Results for crystals of three elements: volume per atom and density of states near the Fermi level

The values in this table were calculated, not taken from elsewhere: volume per atom and density of states near the Fermi level for 13 crystals of three elements, from PBE runs in VASP 6.6.1.

```
crystal    structure  volume per atom (Å³)  DOS within 0.2 eV of the Fermi level (states/eV per atom)
TiCrCo4        F-43m                  12.1                                                      1.472
RuBiO3           R3c                  12.4                                                      0.695
TiNbN2           R3m                  12.9                                                      0.589
TiGaCu6       P4/mmm                  13.0                                                      0.620
NiCu2Ag          R3m                  13.2                                                      0.571
Fe2CoAg         Pmmm                  13.3                                                      0.734
In2Cu3Rh3       R-3m                  15.2                                                      0.721
Nb2FeRu       P4/mmm                  15.3                                                      0.836
Cu5AgSn2        Amm2                  15.5                                                      0.270
Zr2AlN      P6_3/mmc                  16.5                                                      0.390
BaZn2B2       I4/mmm                  17.4                                                      0.427
Li2VSe2        P-4m2                  21.5                                                      0.424
GaAuSe2        I-42m                  33.7                                                      0.196
```

There was a general tendency for a higher density of states near the Fermi level to go with a smaller volume per atom. This did not hold for Nb2FeRu compared with TiNbN2. With a higher density of states near the Fermi level of 0.836 states/eV per atom against 0.589 states/eV per atom, Nb2FeRu still had a larger volume per atom, 15.3 Å³ against 12.9 Å³. In terms of density of states near the Fermi level, TiCrCo4 was at the top with 1.472 states/eV per atom and GaAuSe2 at the bottom with 0.196 states/eV per atom.